**Mean nearest-neighbour distance and Fermi velocity across crystals that contain tantalum**

The table holds calculated mean nearest-neighbour distance and Fermi velocity for 6 crystals that contain tantalum. All runs used rMS-RPBEl in VASP.

| crystal | structure | mean nearest-neighbour distance (Å) | mean Fermi velocity (×10⁵ m/s) |
|---|---|---|---|
| TaIr | P4/mmm | 2.79 | 6.53 |
| TaAu | P4/mmm | 2.88 | 6.45 |
| TaPt | P4/mmm | 2.79 | 6.41 |
| TaRh | P4/mmm | 2.78 | 6.28 |
| TiTaIrMo | F-43m | 2.73 | 4.67 |
| TaCo3 | Cu3Au type | 2.55 | 3.04 |

Of all entries, TaIr shows the highest Fermi velocity, 6.53 ×10⁵ m/s. At the other end is TaCo3, with 3.04 ×10⁵ m/s. As a rule, the Fermi velocity is higher where the mean nearest-neighbour distance is larger, with some exceptions. TaAu and TaIr do not fit the tendency. With 2.88 Å against 2.79 Å, TaAu has the larger mean nearest-neighbour distance, while its Fermi velocity of 6.45 ×10⁵ m/s is lower than the 6.53 ×10⁵ m/s of TaIr.